**Volume per atom, density of states near the Fermi level and minimum optical phonon frequency of crystals of two elements, calculated values**

For this sheet I ran optB86b-vdW calculations in VASP on 10 crystals of two elements. The table gives the resulting volume per atom, density of states near the Fermi level and minimum optical phonon frequency.

```
crystal              volume per atom (Å³)  DOS within 0.2 eV of the Fermi level (states/eV per atom)  min. optical phonon at Γ (cm⁻¹)
TiS2 (rutile)                        19.4                                                       0.13                             39.2
LiGa (Fd-3m)                         15.0                                                       0.17                            167.1
Ir2P (antifluorite)                  14.5                                                       0.30                            180.0
ScB2 (P6/mmm)                        10.0                                                       0.31                            419.9
LiPb (Fd-3m)                         25.3                                                       0.44                             78.4
PaIr3 (Cu3Au type)                   16.9                                                       0.49                            127.2
TiSi (Cmmm)                          14.4                                                       0.56                            132.2
ThSn3 (Cu3Au type)                   26.4                                                       0.77                             76.8
TiAs (NiAs type)                     17.5                                                       0.83                            187.8
Ru2P (antifluorite)                  14.1                                                       1.26                            200.9
```

The minimum optical phonon frequency ranges from 39.2 cm⁻¹ for TiS2 up to 419.9 cm⁻¹ for ScB2. In most cases, the crystal with the higher minimum optical phonon frequency has the smaller volume per atom. I note an exception in TiAs and TiSi: TiAs has the higher minimum optical phonon frequency (187.8 cm⁻¹, against 132.2 cm⁻¹ for TiSi), while its volume per atom of 17.5 Å³ is larger than the 14.4 Å³ of TiSi.